We calculate the density and mean nearest-neighbour distance of 9 crystals of four elements with PBEsol, using Quantum ESPRESSO, and collect the results in the table below. We take the mean atomic mass directly from the formula, not from the calculations.

<table>
<tr><th>crystal</th><th>structure</th><th>mean atomic mass (u)</th><th>density (g/cm³)</th><th>mean nearest-neighbour distance (Å)</th></tr>
<tr><td>ZnHg2PbS4</td><td>R3m</td><td>100</td><td>6.51</td><td>2.4979</td></tr>
<tr><td>HfTaVC2</td><td>R3m</td><td>87</td><td>11.78</td><td>2.1455</td></tr>
<tr><td>RbKNiF6</td><td>F-43m</td><td>33</td><td>3.51</td><td>2.0418</td></tr>
<tr><td>BaSrTi2O6</td><td>Pmm2</td><td>42</td><td>5.66</td><td>2.0612</td></tr>
<tr><td>GaTlAsP</td><td>P222_1</td><td>95</td><td>6.37</td><td>2.4672</td></tr>
<tr><td>LiLaTi2O6</td><td>I-42m</td><td>34</td><td>5.03</td><td>2.0383</td></tr>
<tr><td>Mg3Pb5SeS7</td><td>R3m</td><td>88</td><td>6.41</td><td>2.8100</td></tr>
<tr><td>Ba2Zr2Pd3O8</td><td>I4/mmm</td><td>60</td><td>6.71</td><td>2.1761</td></tr>
<tr><td>KNaNb2O6</td><td>R3</td><td>34</td><td>4.54</td><td>2.0497</td></tr>
</table>

The mean nearest-neighbour distance spans from 2.0383 Å for LiLaTi2O6 to 2.8100 Å for Mg3Pb5SeS7. In most cases a higher mean atomic mass comes with a larger mean nearest-neighbour distance. A case that does not fit is the comparison of ZnHg2PbS4 (mean atomic mass 100 u, mean nearest-neighbour distance 2.4979 Å) with Mg3Pb5SeS7 (mean atomic mass 88 u, mean nearest-neighbour distance 2.8100 Å), where the higher mean atomic mass is accompanied by a smaller mean nearest-neighbour distance. Close values of the mean atomic mass (87 u for HfTaVC2, 88 u for Mg3Pb5SeS7) do not bring close values of the mean nearest-neighbour distance, which are 2.1455 Å and 2.8100 Å.